We calculated the refractive index at 193 nm and extinction coefficient at 589 nm of 7 crystals of four elements with PBEsol, using Elk, and collected the results in the table below. The crystal structures had been relaxed with r2SCAN before these calculations. Values of the mean atomic mass were taken from the formula of each crystal rather than from the calculations.

| crystal | mean atomic mass (u) | refractive index at 193 nm | extinction coefficient at 589 nm |
|---|---|---|---|
| Ca6SiSnO2 (P4/mmm) | 41.93 | 1.1 | 1.793 |
| La2ScAlO6 (R-3) | 44.58 | 2.6 | 0.000 |
| La2AlInO6 (R-3) | 51.56 | 2.6 | 0.000 |
| Cu2HgGeS4 (I-42m) | 66.07 | 2.2 | 1.023 |
| Zr2HfTiN2 (Amm2) | 72.80 | 1.9 | 2.707 |
| Zr2TiTaN2 (Amm2) | 73.21 | 1.8 | 2.902 |
| Lu2YAlN (P4/mmm) | 95.97 | 1.2 | 3.537 |

The data showed a general tendency for the refractive index at 193 nm to be lower where the extinction coefficient at 589 nm was higher. The comparison of Zr2TiTaN2 with Ca6SiSnO2 ran counter to this: an extinction coefficient at 589 nm of 2.902 against 1.793 came with a refractive index at 193 nm of 1.8 against 1.1, so the refractive index at 193 nm of Zr2TiTaN2 was higher.